Calculated values of minimum direct gaps across crystals of two elements

For 9 crystals of two elements, we calculated the minimum direct gaps with DD-r2SCANH, using VASP, and the results are collected in the table below. Before these calculations, the structures had been relaxed with HSE06. The mean atomic mass in the table is not a calculated result, but follows directly from the chemical formula.

| crystal | minimum direct gap (eV) | mean atomic mass (u) |
|---|---|---|
| SiGe (zinc blende) | 2.49 | 50 |
| HgTe (P3_221) | 1.51 | 164 |
| Al2O3 (R-3c) | 10.03 | 20 |
| SiC (P6_3mc) | 4.69 | 20 |
| Ta2O5 (C2/m) | 6.14 | 63 |
| PbTe (rock salt) | 1.22 | 167 |
| SnO2 (Fd-3m) | 5.10 | 50 |
| ZrO2 (I4_1/amd) | 6.78 | 41 |
| ZnTe (P6_422) | 1.38 | 96 |

Crystals with a larger minimum direct gap tend to have a lower mean atomic mass. The trend does not hold for Ta2O5 and SiC. Although the minimum direct gap of Ta2O5, 6.14 eV, is larger than that of SiC, 4.69 eV, its mean atomic mass is higher, at 63 u against 20 u. Of the entries, 4 crystals contain oxygen, and their mean minimum direct gap is 7.01 eV, whereas the remaining crystals average 2.26 eV.